# Table of band gap and effective electron mass for crystals of three elements

The table below lists the band gap and effective electron mass of 7 crystals of three elements, calculated with PBEsol in VASP.

```
crystal           band gap (eV)  electron mass (mₑ)
Sc2PbS4 (Pnma)            1.545                0.65
ZrHf3O8 (Cm)              4.200                0.62
SnPb3O6 (R-3)             0.850                1.78
ZrWO5 (Pmn2_1)            1.034                0.68
Ga3As2P (P6_3mc)          0.729                0.15
Cd3PbSe4 (R3m)            0.899                0.21
TiZnO3 (I4/mcm)           1.532                0.30
```

Among the entries, ZrHf3O8 has the largest band gap, at 4.200 eV, and Ga3As2P has the smallest band gap, at 0.729 eV. Within this set, the effective electron mass shows no evident dependence on the band gap.